### Results for crystals that contain germanium: density and mean nearest-neighbour distance

The table lists density and mean nearest-neighbour distance for 9 crystals that contain germanium, calculated with PBEsol in VASP 6.6.1.

```json
[
  {"crystal": "NiPtGe2 (P4mm)", "density (g/cm³)": 11.514, "mean nearest-neighbour distance (Å)": 2.443},
  {"crystal": "Pd6Si5Ge (P4mm)", "density (g/cm³)": 8.295, "mean nearest-neighbour distance (Å)": 2.469},
  {"crystal": "LaCuGe (P6_3/mmc)", "density (g/cm³)": 7.175, "mean nearest-neighbour distance (Å)": 2.709},
  {"crystal": "ZrHfNbGeO8 (Pm)", "density (g/cm³)": 6.944, "mean nearest-neighbour distance (Å)": 1.981},
  {"crystal": "Ag2GeO3 (Cmc2_1)", "density (g/cm³)": 6.662, "mean nearest-neighbour distance (Å)": 1.923},
  {"crystal": "Ge3C (P-3m1)", "density (g/cm³)": 5.497, "mean nearest-neighbour distance (Å)": 2.099},
  {"crystal": "Si7Ge9 (Pm)", "density (g/cm³)": 4.116, "mean nearest-neighbour distance (Å)": 2.385},
  {"crystal": "Al2Ge2O7 (C2/c)", "density (g/cm³)": 4.070, "mean nearest-neighbour distance (Å)": 1.746},
  {"crystal": "MgGeO2 (Pnma)", "density (g/cm³)": 3.985, "mean nearest-neighbour distance (Å)": 1.909}
]
```

Mean nearest-neighbour distance and density tend to move together here. Crystals with a larger mean nearest-neighbour distance mostly show a higher density. Compared with NiPtGe2, LaCuGe has a larger mean nearest-neighbour distance (2.709 Å against 2.443 Å) but a lower density (7.175 g/cm³ against 11.514 g/cm³), contrary to the tendency. The mean nearest-neighbour distance of NiPtGe2 (2.443 Å) is close to that of Pd6Si5Ge (2.469 Å), while their densities are 11.514 g/cm³ and 8.295 g/cm³.